## Results for sheets that contain silicon: minimum direct gap, mean nearest-neighbour distance, layer spacing and ionisation energy

For 8 sheets that contain silicon, the table gives the minimum direct gap, mean nearest-neighbour distance, layer spacing and ionisation energy as calculated with r2SCAN+D3(BJ). The calculations were run in the unnamed code.

| crystal | form | minimum direct gap (eV) | mean nearest-neighbour distance (Å) | layer spacing (Å) | ionisation energy (eV) |
|---|---|---|---|---|---|
| Al2Si4O11 | 2 layers | 5.1 | 1.628 | 9.25 | 7.270 |
| SiS2 | parallel, S over a deeper S | 2.4 | 2.302 | 5.87 | 6.734 |
| SiTe2 | 2 layers | 1.6 | 2.515 | 6.84 | 5.305 |
| ScSiSe3 | 4 layers | 1.6 | 2.366 | 6.64 | 6.384 |
| SiBiTe3 | 2 layers | 1.5 | 2.606 | 7.30 | 5.260 |
| YSiTe3 | 2 layers | 1.3 | 2.592 | 7.32 | 5.916 |
| SiSbTe3 | 2 layers | 1.3 | 2.591 | 7.24 | 4.915 |
| SiS | 2 layers | 0.4 | 2.151 | 6.81 | 5.056 |

At 7.270 eV, the ionisation energy of Al2Si4O11 is the highest in this set, while SiSbTe3 has the lowest ionisation energy, 4.915 eV. The ionisation energy mostly follows the minimum direct gap, so that a larger minimum direct gap tends to come with a higher ionisation energy. YSiTe3 and SiBiTe3 are one counterexample. The minimum direct gap of SiBiTe3 (1.5 eV) is larger than that of YSiTe3 (1.3 eV), but the ionisation energy of SiBiTe3 (5.260 eV) is lower than that of YSiTe3 (5.916 eV). Taken together, the 4 crystals in the table that contain tellurium have a mean ionisation energy of 5.349 eV. For the other crystals, the mean is 6.361 eV.